Point defects in crystals that contain aluminium and their calculated maximum atomic spin moment and gap between filled and empty levels

The maximum atomic spin moment and gap between filled and empty levels of the 12 point defects in crystals that contain aluminium in the following table are calculated values, obtained with r2SCAN+D3(BJ)-ATM as implemented in the unnamed code. Each structure entered these calculations after a prior relaxation with r2SCAN.

```
crystal     crystal structure                                                     defect  max. spin moment of an atom (μB)  gap between filled and empty levels (eV)
Al3GaO6                    Cm                 Al vacancy (site 1 of 3), cell of 29 atoms                              0.64                                      0.44
Sc2AlGaO6                  R3                                 Si-doped, cell of 40 atoms                              0.08                                      0.00
ScAlO3                    R3c                           H interstitial, cell of 71 atoms                              0.09                                      0.00
AlInAsP                   R3m       As vacancy (next to 3 Al and 1 In), cell of 31 atoms                              0.07                                      0.00
Cs2AlAgCl6              Fm-3m                                 Sn-doped, cell of 40 atoms                              0.21                                      0.07
TaNbAl2O8                Pnc2                 Al vacancy (site 2 of 2), cell of 47 atoms                              0.69                                      0.24
AlAgTe2                 I-42d                                 Bi-doped, cell of 32 atoms                              0.26                                      0.32
AlIn5Sb2P4               P3m1                                  S-doped, cell of 36 atoms                              0.19                                      0.00
YAlO3                     R32                                 Mg-doped, cell of 40 atoms                              0.10                                      0.00
ScAl2GaN4                  Pm  N vacancy (next to 1 Al, 2 Ga and 1 Sc), cell of 31 atoms                              0.09                                      0.42
Sr6AlGaN6                 P-6                                  C-doped, cell of 28 atoms                              0.46                                      0.50
TaAlO4                   Pbcn                                  W-doped, cell of 48 atoms                              0.42                                      0.37
```

A mean gap between filled and empty levels of 0.34 eV is found for the 4 crystals that contain gallium, against 0.12 eV for all other entries. The gap between filled and empty levels and the maximum atomic spin moment tend to rise together: where the gap between filled and empty levels is larger, the maximum atomic spin moment is mostly larger too. The tendency does not hold for every pair. The N vacancy in ScAl2GaN4 has the larger gap between filled and empty levels (0.42 eV against 0.07 eV for Sn-doped Cs2AlAgCl6), yet its maximum atomic spin moment of 0.09 μB is smaller than that of Sn-doped Cs2AlAgCl6, at 0.21 μB. The comparison of C-doped Sr6AlGaN6 with the Al vacancy in TaNbAl2O8 yields an exception too, because the gap between filled and empty levels of C-doped Sr6AlGaN6 is larger (0.50 eV against 0.24 eV) and yet its maximum atomic spin moment is smaller, 0.46 μB as opposed to 0.69 μB for the Al vacancy in TaNbAl2O8.